## Calculated densities of states near the Fermi level of crystals that contain hafnium

This table gives calculated densities of states near the Fermi level for 14 crystals that contain hafnium. The calculations used PBE and were run in CP2K 2026.2. All structures had been relaxed with PBEsol before these calculations. No calculation was needed for the mean atomic mass. It is fixed by each formula.

| crystal | structure | DOS within 0.2 eV of the Fermi level (states/eV per atom) | mean atomic mass (u) |
|---|---|---|---|
| HfTiSi2 | Pmn2_1 | 0.265 | 71 |
| HfTa2Nb2C5 | Cm | 0.304 | 79 |
| HfNb4C2N3 | R3m | 0.324 | 62 |
| Hf2Si | I4/mcm | 0.374 | 128 |
| HfVB2 | Pmn2_1 | 0.412 | 63 |
| HfTiSi | R3m | 0.426 | 85 |
| Zr3Hf3N4 | Cm | 0.450 | 87 |
| HfCd | P4/nmm | 0.567 | 145 |
| HfCo | CsCl type | 0.581 | 119 |
| HfPd4Ge | P-6m2 | 0.585 | 113 |
| HfTaNbSi3 | I4mm | 0.594 | 89 |
| Hf2Ga6C | Fm-3m | 0.603 | 87 |
| Hf3Ge2 | P4/mbm | 0.646 | 136 |
| Y3Hf3CoHg2 | Amm2 | 1.258 | 140 |

Crystals with a higher mean atomic mass tend to have a higher density of states near the Fermi level as well. Hf2Si and Hf2Ga6C are an exception. Hf2Si has a higher mean atomic mass than Hf2Ga6C (128 u and 87 u), but a lower density of states near the Fermi level (0.374 states/eV per atom and 0.603 states/eV per atom). The highest density of states near the Fermi level belongs to Y3Hf3CoHg2 (1.258 states/eV per atom), the lowest density of states near the Fermi level to HfTiSi2 (0.265 states/eV per atom).